**Calculated change in volume per atom and distance to the site's neighbours: point defects in crystals that contain titanium**

Here you find 16 point defects in crystals that contain titanium. For each of them, the change in volume per atom and distance to the site's neighbours were calculated with r2SCAN+D3(BJ) in VASP, and the table shows the results.

```
crystal     crystal structure                      defect  change in volume (%)  mean distance to neighbours (Å)
TiSe2               CdI2 type  As-doped, cell of 27 atoms                  −1.3                            2.529
ZrTiS4                  P-3m1                     3.12% P                  −0.9                            2.457
HfTi4Se5S5               P3m1                      20% As                  −0.7                            2.595
ZrTiSe2S2                P3m1  As-doped, cell of 24 atoms                  −0.6                            2.541
TiSnSe4                  P3m1  Cl-doped, cell of 24 atoms                  −0.4                            2.615
TiSn2Se6                P-3m1                    12.5% In                   0.1                            2.722
Hf2TiS6                 P-3m1                      25% In                   0.2                            2.585
TiSnSe3S                   Pm                      25% Sc                   0.4                            2.671
TiSnTe2S2                P3m1  As-doped, cell of 24 atoms                   0.4                            2.636
TiSeS                   P-3m1  Cl-doped, cell of 24 atoms                   0.7                            2.547
TiSe5                    Cmcm                    3.33% Te                   1.0                            2.711
TiS3                   P2_1/m                    12.5% Sc                   1.5                            2.625
TiTe2               CdI2 type  In-doped, cell of 27 atoms                   2.8                            2.920
TiS2                CdI2 type  Bi-doped, cell of 27 atoms                   3.6                            2.650
Ti2SnS6                 P-31m  Bi-doped, cell of 27 atoms                   3.8                            2.658
TiSnSeS3                 P3m1                    16.7% Bi                   4.3                            3.045
```

On the whole, the change in volume per atom rises with the distance to the site's neighbours: where the distance to the site's neighbours is larger, the change in volume per atom is mostly larger too. TiSn2Se6 with 12.5% In and TiS3 with 12.5% Sc go against this tendency. The distance to the site's neighbours is 2.722 Å for TiSn2Se6 with 12.5% In and 2.625 Å for TiS3 with 12.5% Sc, so it is larger for TiSn2Se6 with 12.5% In, but the change in volume per atom of TiSn2Se6 with 12.5% In is smaller: 0.1 % compared with 1.5 %. The tendency is broken once more by Cl-doped TiSnSe4 and Cl-doped TiSeS. Although the distance to the site's neighbours of Cl-doped TiSnSe4 is larger (2.615 Å against 2.547 Å), the change in volume per atom of Cl-doped TiSnSe4 is smaller, with −0.4 % against 0.7 %. The change in volume per atom ranges from −1.3 % for As-doped TiSe2 to 4.3 % for TiSnSeS3 with 16.7% Bi.